Using UPET 0.3.1 with PET-OMat-S, we computed the maximum zone-centre phonon frequency without LO shift and elastic constant C13 of 17 crystals of two elements. The table gives the values.

```
crystal            max. phonon at Γ, no LO shift (cm⁻¹)  C13 (GPa)
Y3Ag4 (R-3)                                       155.6      50.27
TaPt (P4/nmm)                                     186.0     163.64
Co4Rh (I4/m)                                      225.5     113.90
NiRu7 (P4/mmm)                                    235.5     227.50
CuIr (R-3m)                                       241.0     134.05
ScZn2 (I4_1/amd)                                  254.7      65.96
VFe2 (CdI2 type)                                  272.3      85.16
Co2Ag (CdI2 type)                                 278.2      75.08
ScCr2 (P6_3/mmc)                                  290.1      99.34
NiSe (P4_2/mmc)                                   303.5      81.65
ZnS (P6_3mc)                                      328.4      38.56
Ta7Ni6 (R-3m)                                     336.2     133.47
LiAg2 (CdI2 type)                                 358.7      32.18
WP (WC type)                                      388.7     155.14
Gd2O3 (P-3m1)                                     459.0      94.40
Si3Ge (P3m1)                                      482.6      28.08
Fe2N3 (P-3m1)                                    1255.7     203.24
```

We found no clear connection between the elastic constant C13 and the maximum zone-centre phonon frequency without LO shift of these crystals. Of the crystals in the table, NiRu7 had the highest elastic constant C13 (227.50 GPa) and Si3Ge the lowest elastic constant C13 (28.08 GPa). The 3 crystals that contain silver had a mean elastic constant C13 of 52.51 GPa, the others one of 116.01 GPa.